### Calculated band gap, effective hole mass and volume per atom for crystals that contain selenium

The table below lists the band gap, effective hole mass and volume per atom of 13 crystals that contain selenium, all calculated with r2SCAN+D4 in VASP 6.6.1.

```
crystal,structure,band gap (eV),hole mass (mₑ),volume per atom (Å³)
Si2SeS3,P-3m1,1.3,0.50,19.19
Si4Se7S,P3m1,0.8,0.40,21.32
Ga2SeS,R3m,1.7,0.41,23.07
Ga2SeS,P6_3mc,1.7,0.41,23.12
Mg4CdSe2S3,R3m,2.8,0.67,24.31
InSbSe3,R3m,0.7,0.54,26.50
Bi4SeS3Cl4,Pm,2.1,0.95,26.69
Bi2SeSCl2,Pmc2_1,2.1,1.59,27.48
BiSeCl,Pnma,2.0,1.26,28.15
BiSbSe3,R3m,0.4,0.29,28.27
In2SeS,P-6m2,1.0,0.29,28.29
In4TeSeS2,P3m1,0.7,0.32,29.68
Bi4Te4SeS,P2/m,0.6,0.23,32.70
```

Broadly, the crystals with a larger band gap are the ones with a larger effective hole mass, though there are exceptions. Ga2SeS (R3m) and InSbSe3 go against it. The band gap of Ga2SeS (R3m) is larger than that of InSbSe3 (1.7 eV and 0.7 eV), but the effective hole mass of Ga2SeS (R3m) is smaller: 0.41 mₑ compared with 0.54 mₑ.